### The longitudinal speed of sound and bulk modulus of crystals that contain cobalt

The following table gives calculated values for 15 crystals that contain cobalt: the longitudinal speed of sound and bulk modulus, obtained with MACE-MPA-0 in MACE 0.3.16.

```
crystal     structure  longitudinal speed of sound (km/s)  bulk modulus (GPa)
YCo3Ni2          Cmmm                                 5.4              142.01
CoPt3Si8         Pmmm                                 4.9              149.32
AlCoCu           Imma                                 5.9              152.89
CoNi2PdSi8         Cm                                 6.5              158.98
Fe2Co2Pt          R3m                                 5.0              184.11
Co9Cu            Amm2                                 5.8              185.98
CoNi3SiGe        P3m1                                 5.5              187.78
Co2Ni       CdI2 type                                 6.2              203.54
Co6NiPt          Pmm2                                 5.5              208.09
Fe3Co           Fm-3m                                 6.6              209.53
Co5NiPt2         Immm                                 5.4              219.52
CoNiRu           Pmm2                                 6.2              227.23
NbCo2Mo          Cmmm                                 6.0              229.87
CoRh           P4/nmm                                 6.1              233.32
FeCoPt6        I4/mmm                                 4.6              249.54
```

With 6.6 km/s, the longitudinal speed of sound of Fe3Co is the highest in the table. The longitudinal speed of sound of FeCoPt6, 4.6 km/s, is the lowest. No clear connection between the longitudinal speed of sound and the bulk modulus can be read from this table. The 5 crystals that contain platinum have a mean longitudinal speed of sound of 5.1 km/s. For the others, the mean is 6.0 km/s.